Calculated band gaps of crystals that contain silver

Calculations with r2SCAN in Quantum ESPRESSO provide the band gaps of 12 crystals that contain silver, which are set out in the table below. The geometries were not relaxed anew here, but taken from an earlier relaxation with PBE. Whereas the other quantities were calculated, the mean atomic mass is obtained directly from the formula of each crystal.

```
crystal                    mean atomic mass (u)  band gap (eV)
AgPt (P4/mmm)                             151.5            0.0
CoAg (WC type)                             83.4            0.0
NiAg (WC type)                             83.3            0.0
RbAgS (I4/mmm)                             75.1            1.9
LiAg2 (CdI2 type)                          74.2            0.0
AgCl (rock salt)                           71.7            1.4
AgBS2 (I-42d)                              45.7            2.4
LiAgF2 (Pmn2_1)                            38.2            1.7
MgAgF3 (cubic perovskite)                  37.8            2.7
RbMg2AgF6 (P4/mmm)                         35.6            3.8
NaAgPdH4 (P4_2/mmc)                        34.5            1.3
Na7AgB4O10 (P1)                            21.5            3.2
```

Taken as a group, the 3 crystals that contain fluorine show a mean band gap of 2.7 eV, compared with 1.1 eV for the others. As a rough tendency, rather than a strict rule, the mean atomic mass is lower for those crystals whose band gap is larger. AgBS2 runs against this tendency: its band gap of 2.4 eV is larger than that of NaAgPdH4 (1.3 eV), yet its mean atomic mass, 45.7 u, is higher than the 34.5 u found for NaAgPdH4.

Whether all of these crystals can be prepared is not something these calculations reveal, and several of them exist so far only on paper.